The following table covers 16 crystals that contain molybdenum. Their formation energy and electron–phonon coupling constant are not measured values but results of r2SCAN calculations that I carried out with the unnamed code.

| crystal | formation energy (eV/atom) | electron–phonon coupling λ |
|---|---|---|
| TiMo2CN2 (P-6m2) | -0.878 | 0.287 |
| TiAlMoC (P6_3mc) | -0.591 | 0.343 |
| HfMoPC (P3m1) | -0.533 | 0.580 |
| Ta3MoSi2 (Fmm2) | -0.526 | 0.617 |
| NbMo2Si6 (C222) | -0.461 | 0.278 |
| Ti2MoSi4Ge2 (C222) | -0.422 | 0.258 |
| VMoC (P3m1) | -0.393 | 0.342 |
| TaWMo2As4 (Pmm2) | -0.257 | 0.317 |
| Ta2VMo3 (P4/mmm) | -0.150 | 0.354 |
| NbWMo2 (F-43m) | -0.070 | 0.298 |
| NbMo5 (P4/mmm) | -0.061 | 0.324 |
| WMoSiC (P3m1) | -0.043 | 0.340 |
| Ni4Mo (I4/m) | -0.038 | 0.317 |
| WMo2 (P4/mmm) | -0.005 | 0.370 |
| W3Mo5 (Im-3m) | -0.001 | 0.362 |
| Mo3Sn (Pm-3n) | 0.051 | 0.470 |

- Of the crystals in the table, Ta3MoSi2 has the largest electron–phonon coupling constant (0.617) and Ti2MoSi4Ge2 the smallest (0.258).
- The formation energy does not follow the electron–phonon coupling constant in any evident way here.
- The electron–phonon coupling constant does not separate TiAlMoC and WMoSiC (0.343 against 0.340), but the formation energy does, at -0.591 eV/atom and -0.043 eV/atom.

Whether each of these crystals can actually be made is not shown by such calculations. Some are known only on paper.